Calculations with SevenNet-0+D3(BJ) in SevenNet 0.13.0 supplied the maximum zone-centre phonon frequency without LO shift and density of the 8 crystals that contain strontium shown in the table.

```
crystal	structure	max. phonon at Γ, no LO shift (cm⁻¹)	density (g/cm³)
SrLi3InTe4	P-43m	329.87	4.133
SrLi3GaTe4	P-43m	362.40	4.134
SrCa2SnF8	P4mm	490.27	3.957
BaSr2MgSn2O8	P-3m1	743.91	5.369
Sr2ZrSnO6	Amm2	761.48	5.648
Sr2HfSnO6	I4/m	770.30	6.951
SrHfAl2O6	Imm2	782.83	6.711
Sr2ZrHfO6	Amm2	785.27	6.278
```

The maximum zone-centre phonon frequency without LO shift is highest for Sr2ZrHfO6, with 785.27 cm⁻¹, and lowest for SrLi3InTe4, with 329.87 cm⁻¹. Crystals with a higher maximum zone-centre phonon frequency without LO shift generally have a higher density as well. One departure from the trend concerns Sr2ZrHfO6 and Sr2HfSnO6. The maximum zone-centre phonon frequency without LO shift is 785.27 cm⁻¹ for Sr2ZrHfO6 and 770.30 cm⁻¹ for Sr2HfSnO6, while the density is 6.278 g/cm³ and 6.951 g/cm³ respectively, so the density of Sr2ZrHfO6 is lower. Although their maximum zone-centre phonon frequency without LO shift is almost equal (761.48 cm⁻¹ for Sr2ZrSnO6, 770.30 cm⁻¹ for Sr2HfSnO6), the two crystals differ markedly in density, with 5.648 g/cm³ and 6.951 g/cm³.

The results say nothing about whether all of these crystals can be produced, and some are purely hypothetical.